Calculated band gaps of crystals that contain sodium

Below are 18 crystals that contain sodium. Their band gaps were computed at the WC level with GPAW 26.7.0. All crystal structures had been optimized with r2SCAN before the calculations. One column is not a calculated result. The mean atomic mass follows from the formula of each crystal.

```
crystal     structure  mean atomic mass (u)  band gap (eV)
Na3Y2ScO6        C2/m                 32.31            4.3
NaBr        rock salt                 51.45            4.1
NaHSeO4        P2_1/c                 23.85            3.8
Na3ScBr4F2     I4/mmm                 47.15            3.5
NaLaZr2O6      P4/mmm                 44.03            3.1
Na3NbO8         I-42m                 24.16            2.7
Na2TaNbO6        Pmm2                 41.58            2.0
NaAgSe         I4/mmm                 69.94            1.5
NaAuO2           C2/m                 62.99            1.2
NaCoO2           R-3m                 28.48            0.9
Na2Ti3Cl8         R3m                 36.40            0.4
Na2Hf3Cl8         R3m                 66.54            0.3
NaAgAs       P6_3/mmc                 68.59            0.0
NaSn5         P-42_1m                102.76            0.0
NaSi5         P-42_1m                 27.24            0.0
Na2LiF4        spinel                 18.42            0.0
NaNiO2           C2/m                 28.42            0.0
NaPb5         P-42_1m                176.50            0.0
```

We look for a trend between the mean atomic mass and the band gap. This table shows none. Measured band gaps are usually larger than those calculated with WC. We should keep one limit in mind. The calculations say nothing about whether each crystal can be made. Some are purely theoretical.